### Maximum atomic spin moment, work function and density of states near the Fermi level of films with (110) faces

For 6 films with (110) faces I calculated the maximum atomic spin moment, work function and density of states near the Fermi level with HSE06, running the calculations in the unnamed plane-wave code. The table lists the results. All structures come from an earlier relaxation with r2SCAN, and I used them as they were.

```
crystal        crystal structure   film  max. spin moment of an atom (μB)  work function (eV)  DOS within 0.2 eV of the Fermi level (states/eV per atom)
VO2(110)                P4_2/mnm  9.6 Å                              1.43                6.10                                                      0.084
TaAlCo2(110)             Heusler  4.2 Å                              1.57                4.81                                                      0.218
Ta5CoMo4(110)             P4/mmm  6.8 Å                              1.88                4.81                                                      0.658
Al5CoRu4(110)             P4/mmm  4.2 Å                              1.66                4.70                                                      0.393
MnRhSb(110)         half-Heusler  8.5 Å                              4.45                4.39                                                      0.434
TiAlAg2(110)              P4/mmm  8.4 Å                              1.60                4.19                                                      0.389
```

Of all the crystals here, MnRhSb(110) has the largest maximum atomic spin moment (4.45 μB) and VO2(110) the smallest maximum atomic spin moment (1.43 μB). On the whole, a larger maximum atomic spin moment goes with a higher density of states near the Fermi level in this table. Compare MnRhSb(110) with Ta5CoMo4(110). With 4.45 μB against 1.88 μB, MnRhSb(110) has a larger maximum atomic spin moment, yet its density of states near the Fermi level of 0.434 states/eV per atom is lower than the 0.658 states/eV per atom of Ta5CoMo4(110).